**Volume per atom and density of crystals of space group P3m1**

For 10 crystals of space group P3m1 the volume per atom and density were computed with rVV10, using the unnamed code, and the results are listed below. The mean atomic mass column comes from the chemical formula alone, not from the calculations. One caveat: whether all of these crystals can be made is not something this kind of calculation answers, and some exist only on paper.

```
crystal,volume per atom (Å³),density (g/cm³),mean atomic mass (u)
ReWSeS3,19.146,7.881,90.9
TaWSe2S2,20.721,7.838,97.8
ZrWTe2S2,24.518,6.709,99.1
GeSn4C3,19.710,6.145,72.9
Sc4In2Sb3N3,22.277,5.074,68.1
ZrSeS,24.543,4.561,67.4
Ga2PI,30.781,4.010,74.3
Y3GeSbS7,24.872,3.814,57.1
CdSiP2,22.501,3.735,50.6
SrSiP2,27.225,2.709,44.4
```

Crystals with a higher density tend to have a smaller volume per atom, though this is a tendency rather than a strict rule. An example that does not fit is ZrWTe2S2 against Sc4In2Sb3N3: 6.709 g/cm³ against 5.074 g/cm³ in density, but 24.518 Å³ against 22.277 Å³ in volume per atom, so the volume per atom of ZrWTe2S2 is larger. The mean atomic mass explains why ZrWTe2S2 is denser than Sc4In2Sb3N3 despite its larger volume per atom. Its atoms weigh 99.1 u on average, compared with 68.1 u for Sc4In2Sb3N3, and that difference outweighs the difference in volume. The largest volume per atom in the table belongs to Ga2PI (30.781 Å³), and the smallest to ReWSeS3 (19.146 Å³). Averaged over the 3 entries that contain phosphorus, the volume per atom is 26.836 Å³, compared with 22.255 Å³ for the remaining ones.